# Calculated Poisson's ratio and transverse speed of sound of crystals of four elements

Here we give the Poisson's ratio and transverse speed of sound of 9 crystals of four elements. The values come from PET-OMat-S calculations in UPET.

<table>
<tr><th>crystal</th><th>structure</th><th>Poisson's ratio</th><th>transverse speed of sound (km/s)</th></tr>
<tr><td>Sn4Te2SeS5</td><td>Cm</td><td>0.2685</td><td>2.0</td></tr>
<tr><td>GeSnTeSe</td><td>P4/mmm</td><td>0.2714</td><td>2.0</td></tr>
<tr><td>Mg4TeSeS2</td><td>P3m1</td><td>0.3455</td><td>2.3</td></tr>
<tr><td>CoNiCuPt</td><td>P4mm</td><td>0.3021</td><td>2.6</td></tr>
<tr><td>Ga4SbAs2P</td><td>P-42m</td><td>0.2324</td><td>2.8</td></tr>
<tr><td>CsYHf2O6</td><td>P4/mmm</td><td>0.2783</td><td>3.2</td></tr>
<tr><td>NbCr2WN2</td><td>P4mm</td><td>0.3038</td><td>3.6</td></tr>
<tr><td>Y2Sc4GaN7</td><td>R3m</td><td>0.2730</td><td>4.3</td></tr>
<tr><td>HfTi2CN2</td><td>P3m1</td><td>0.2344</td><td>4.5</td></tr>
</table>

In this table, the transverse speed of sound and the Poisson's ratio show no clear relation. Of the crystals here, 3 contain nitrogen. For them the mean transverse speed of sound is 4.1 km/s, against 2.5 km/s for the others.

A calculated result does not mean the crystal can be made. Some of the crystals here are known only on paper.